The density, elastic constant C13 and elastic constant C44 of 16 crystals that contain nitrogen are listed in the table below. All values were calculated at the PET-OMat-S level with UPET.

| crystal | structure | density (g/cm³) | C13 (GPa) | C44 (GPa) |
|---|---|---|---|---|
| ZrHfTaN3 | P3m1 | 11.866 | 221 | 170.8 |
| Zr3CrMo4N8 | P3m1 | 7.902 | 215 | 177.0 |
| TiWSN | P-6m2 | 9.144 | 181 | 66.8 |
| Zr2Ti2VN5 | R3m | 6.338 | 175 | 166.2 |
| NbW2CN2 | P-6m2 | 12.976 | 171 | 203.0 |
| TiTa2Nb2N5 | P-6m2 | 10.233 | 139 | 177.3 |
| HfTi2C2N | P-3m1 | 8.009 | 134 | 171.3 |
| GaCo2NiN | P4/mmm | 8.158 | 128 | 40.8 |
| YAl2GaN4 | P-42m | 4.385 | 126 | 67.2 |
| YSc2GaN4 | I4/mmm | 5.232 | 125 | 112.7 |
| ScAl2GaN4 | R-3m | 4.885 | 79 | 128.5 |
| YScAl2N4 | R3m | 4.707 | 73 | 125.4 |
| Ce2AsN | R-3m | 7.418 | 72 | 66.2 |
| Al3Ga4N7 | R3m | 4.816 | 71 | 99.5 |
| AlB3P2N2 | P3m1 | 3.076 | 60 | 68.5 |
| AlGa4Sb3N2 | R3m | 5.249 | 38 | 22.5 |

On the whole, crystals with a higher density are found to have a higher elastic constant C13. A deviation is observed for AlGa4Sb3N2 compared with YAl2GaN4. Its density is higher (5.249 g/cm³ against 4.385 g/cm³), but its elastic constant C13 (38 GPa) is lower than that of YAl2GaN4 (126 GPa). Among the crystals considered, NbW2CN2 has the highest density, at 12.976 g/cm³, while the lowest density, 3.076 g/cm³, is obtained for AlB3P2N2. Averaged over the 6 crystals that contain aluminium, the density is 4.520 g/cm³. For the rest of the table, the average is 8.728 g/cm³.

These calculations do not reveal whether each of the crystals can be produced. Several of them have so far been described only on paper.